Calculated with PBE in CP2K, the effective electron masses of 12 crystals that contain arsenic are set out below. The geometries were taken from an earlier relaxation with PBEsol. The mean atomic mass is not a calculated result but follows from the formula.

```
crystal	structure	electron mass (mₑ)	mean atomic mass (u)
Li2TaAsO6	R-3	0.677	36.6
HfCdAs2O8	I-4m2	0.375	47.4
In6AsP5	Cm	0.040	76.6
AlFeAs2O6	R3m	2.922	32.9
Al2InAsP2	Imm2	0.341	50.9
Al2AsPO8	I-4	0.721	24.0
Al2SbAs	F-43m	0.101	62.7
Al2In3As5	Imm2	0.039	77.3
AlAsO4	I-4	0.599	27.7
Al4InAs3P2	R3m	0.342	50.9
Al3InAs2P2	R3m	0.342	50.9
Lu2AsPO8	I-4m2	0.603	48.7
```

Where the effective electron mass is larger, the mean atomic mass is generally lower. Li2TaAsO6 is an exception: its effective electron mass is larger than that of AlAsO4 (0.677 mₑ against 0.599 mₑ), yet its mean atomic mass is higher (36.6 u against 27.7 u). The values of effective electron mass span the interval between Al2In3As5, with 0.039 mₑ, and AlFeAs2O6, with 2.922 mₑ.